### Calculated mean nearest-neighbour distance and elastic constant C13 of crystals that contain barium

For 8 crystals that contain barium, the mean nearest-neighbour distance and elastic constant C13 were computed with MACE-MPA-0 using MACE, and the results are given in the table.

```
crystal               mean nearest-neighbour distance (Å)  C13 (GPa)
Ba2MnCoO6 (P4/mmm)                                 2.1228       58.7
BaCa3Sb2O (I4mm)                                   2.8060       20.9
Ba2MnCrO6 (P4/mmm)                                 2.1142       73.6
BaZrSeO2 (P4/mmm)                                  2.4560       29.8
BaGaNi2Si (I4mm)                                   2.5405       40.0
Ba2Te3 (I4_1md)                                    3.2119       17.4
Ba4Hf5PbO15 (P4/mmm)                               2.2678       91.7
Ba2SrRuS6 (R-3)                                    2.5975       28.3
```

In most cases, a crystal with a larger mean nearest-neighbour distance than another has the lower elastic constant C13 of the two. Compared with BaZrSeO2, BaGaNi2Si has a larger mean nearest-neighbour distance (2.5405 Å versus 2.4560 Å) but a higher elastic constant C13 (40.0 GPa versus 29.8 GPa), contrary to the general pattern. Such calculations leave open whether all the crystals listed can be made, and some exist only as theoretical structures.